Values of surface energy and mean nearest-neighbour distance for 6 films with (110) faces that contain cobalt follow. They were calculated with PET-MAD-S 1.6 in UPET 0.3.1.

```
crystal       crystal structure    film  surface energy (J/m²)  mean nearest-neighbour distance (Å)
CoRuSi2(110)             P4/mmm   8.2 Å                   1.28                                2.360
Hf2MnCo(110)             P4/mmm   6.6 Å                   2.64                                2.642
NbCoO4(110)                C2/m  10.8 Å                   1.05                                1.848
CoSi2(110)             fluorite   5.6 Å                   1.84                                2.273
CoSbO4(110)                Imma   6.3 Å                   1.22                                1.897
AlCo(110)             CsCl type  10.1 Å                   2.42                                2.405
```

- Hf2MnCo(110) has the largest mean nearest-neighbour distance (2.642 Å), NbCoO4(110) the smallest mean nearest-neighbour distance (1.848 Å).
- Surface energy and mean nearest-neighbour distance tend to rise together.
- Compared with CoRuSi2(110), CoSi2(110) has the higher surface energy (1.84 J/m² against 1.28 J/m²), yet its mean nearest-neighbour distance of 2.273 Å is smaller than the 2.360 Å of CoRuSi2(110).